Calculation record: elastic constant C12, mean nearest-neighbour distance and elastic constant C11 of crystals that contain oxygen

Listed below are 10 crystals that contain oxygen with their elastic constant C12, mean nearest-neighbour distance and elastic constant C11, calculated in MACE at the MACE-MPA-0 level. Not all of these crystals are necessarily possible to make. Calculations of this type cannot decide that, and some exist only on paper.

| crystal | C12 (GPa) | mean nearest-neighbour distance (Å) | C11 (GPa) |
|---|---|---|---|
| KLaSn2O6 (Fm-3m) | 75.72 | 2.216 | 281.1 |
| ScAgO3 (cubic perovskite) | 87.07 | 2.169 | 244.8 |
| ZrCoO3 (R-3) | 145.40 | 2.068 | 261.5 |
| Mn2CoSnO6 (R3) | 209.42 | 2.002 | 179.1 |
| AlBiTeO2 (I4mm) | 75.17 | 2.270 | 108.2 |
| Zr3HfSi4O4 (I4mm) | 132.99 | 2.264 | 338.7 |
| LuGaO3 (R3) | 114.45 | 2.036 | 289.5 |
| LaErO3 (P3m1) | 137.49 | 2.315 | 182.2 |
| Ga2HgPb2O6 (R-3m) | 57.76 | 1.960 | 99.4 |
| BaPbO2 (R-3m) | 22.59 | 2.312 | 47.9 |

Within this table, knowing the mean nearest-neighbour distance of a crystal does not indicate its elastic constant C12. LaErO3 shows the largest mean nearest-neighbour distance in the table, 2.315 Å. The smallest mean nearest-neighbour distance, 1.960 Å, belongs to Ga2HgPb2O6.